Calculations with LDA (VWN) in FLEUR provided the densities of states near the Fermi level of 8 crystals with the Heusler structure, which are summarized in the table below. The crystal structures used here had been relaxed beforehand with PBEsol. The mean atomic mass requires no calculation of the crystal. It is obtained from the formula alone.

| crystal | DOS within 0.2 eV of the Fermi level (states/eV per atom) | mean atomic mass (u) |
|---|---|---|
| MgSc2Tl | 1.02 | 80 |
| Ti2NbPt | 0.96 | 96 |
| Ni2AuSn | 0.52 | 108 |
| ScInCu2 | 0.37 | 72 |
| LiAlCu2 | 0.27 | 40 |
| LiAlAg2 | 0.27 | 62 |
| LiAlAu2 | 0.25 | 107 |
| LiAg2Ge | 0.25 | 74 |

The density of states near the Fermi level does not follow the mean atomic mass in any evident way for this set of crystals. Among the entries, 4 contain lithium. Their mean density of states near the Fermi level is 0.26 states/eV per atom, compared with 0.72 states/eV per atom for the rest.